# Crystals that contain silver: mean nearest-neighbour distance and density

We look at the mean nearest-neighbour distance and density of 7 crystals that contain silver. The numbers are calculated, not measured. The method is PET-MAD-S 1.6, and the program is UPET. Note the difference in origin: the mean atomic mass is set by the formula, while the other values are calculated.

<table>
<tr><th>crystal</th><th>structure</th><th>mean nearest-neighbour distance (Å)</th><th>mean atomic mass (u)</th><th>density (g/cm³)</th></tr>
<tr><td>In3Ag7</td><td>P3m1</td><td>2.9281</td><td>110.0</td><td>9.33</td></tr>
<tr><td>NiAg2Sn</td><td>P4/nmm</td><td>2.7184</td><td>98.3</td><td>9.81</td></tr>
<tr><td>Ag2BrF</td><td>Amm2</td><td>2.6014</td><td>78.7</td><td>6.64</td></tr>
<tr><td>MgCuAg</td><td>Imma</td><td>2.6843</td><td>65.2</td><td>6.55</td></tr>
<tr><td>Ag2S3</td><td>Fdd2</td><td>2.2380</td><td>62.4</td><td>4.42</td></tr>
<tr><td>AlAgSeS</td><td>R3m</td><td>2.3210</td><td>61.5</td><td>4.37</td></tr>
<tr><td>LuV4AgO12</td><td>P-1</td><td>1.7609</td><td>37.7</td><td>4.21</td></tr>
</table>

NiAg2Sn has the highest density here, 9.81 g/cm³. LuV4AgO12 has the lowest, 4.21 g/cm³. The mean atomic mass and the density tend to go together. A higher mean atomic mass mostly comes with a higher density. An exception appears with In3Ag7 and NiAg2Sn. Of the two, In3Ag7 has the higher mean atomic mass: 110.0 u versus 98.3 u. Its density, however, is lower: 9.33 g/cm³ versus 9.81 g/cm³. Why is In3Ag7 less dense than NiAg2Sn? Not because its atoms are lighter, since they are not. The cause is space: 19.6 Å³ per atom in In3Ag7, 16.6 Å³ in NiAg2Sn. Density divides mean atomic mass by volume per atom. The larger volume wins.